## Calculated work function and layer spacing of sheets that contain sulfur

Listed below are 6 sheets that contain sulfur together with their work function and layer spacing, as calculated with rev-vdW-DF2 in VASP 6.6.1.

| crystal | form | work function (eV) | layer spacing (Å) |
|---|---|---|---|
| VS2 | 4 layers | 6.192 | 5.958 |
| ZrHfTe2S2 | 2 layers | 5.227 | 6.464 |
| HfTeS | 2 layers | 5.112 | 6.646 |
| Ga2NiS4 | 2 layers | 4.551 | 12.023 |
| NbS2 | 5 layers | 6.320 | 6.049 |
| TaS2 | parallel, S over S | 5.285 | 6.482 |

The layer spacing is largest for Ga2NiS4 (12.023 Å) and smallest for VS2 (5.958 Å). The layer spacing and the work function broadly run against each other: where the layer spacing is larger, the work function is usually smaller. One exception is NbS2: its layer spacing of 6.049 Å is larger than that of VS2 (5.958 Å), but its work function, 6.320 eV, is larger than the 6.192 eV of VS2.